### Films with (001) faces: band gap, ionisation energy and electron affinity

Ran 15 films with (001) faces in VASP with LAK. The table lists the resulting band gap, ionisation energy and electron affinity. Crystal structures: relaxed with PBEsol first. The values here were calculated on those.

```
crystal	crystal structure	film	band gap (eV)	ionisation energy (eV)	electron affinity (eV)
NaAsF6(001)	–	8 Å, F at the surface	6.29	10.502	4.21
GeSnO4(001)	–	8 Å, O at the surface	1.60	7.672	6.07
SiGeO4(001)	P2_1/c	7.0 Å	3.79	7.600	3.81
Ge2SnO6(001)	C2/c	8.0 Å	1.64	7.357	5.72
LiNbO3(001)	C2/c	19.6 Å	3.02	6.569	3.55
AgO(001)	I4_1/a	11.5 Å	0.43	6.069	5.64
Ge3Sn3Se4O8(001)	–	8 Å, Se at the surface	0.54	5.632	5.09
SnF2(001)	P4_12_12	10.2 Å	3.15	5.622	2.47
CdS(001)	rock salt	10.8 Å	1.17	5.498	4.33
AgP2(001)	P2_1/c	14.2 Å	0.38	5.372	4.99
SrS(001)	–	15 Å, Sr at the surface	3.06	4.873	1.81
SrCO3(001)	Pnma	12.6 Å	4.43	4.823	0.40
PbTe(001)	rock salt	9.7 Å	1.00	4.505	3.50
ZrHfO4(001)	P2_1	10.5 Å	2.55	4.043	1.50
Li4NF(001)	I4_1/a	7.4 Å	0.90	2.573	1.67
```

Sorting by electron affinity roughly sorts by ionisation energy too. A larger electron affinity mostly goes with a higher ionisation energy. AgO(001) and NaAsF6(001) go against this. Electron affinity: 5.64 eV for AgO(001), 4.21 eV for NaAsF6(001). Ionisation energy: 6.069 eV for AgO(001), 10.502 eV for NaAsF6(001). So AgO(001) has the larger electron affinity but the lower ionisation energy. Ge3Sn3Se4O8(001) also goes against the trend when compared with SiGeO4(001). Its electron affinity is larger (5.09 eV vs. 3.81 eV). Yet its ionisation energy is lower (5.632 eV vs. 7.600 eV). For electron affinity, GeSnO4(001) is at the top with 6.07 eV and SrCO3(001) at the bottom with 0.40 eV. Mean electron affinity for the 4 crystals that contain germanium: 5.17 eV. For the rest: 3.10 eV.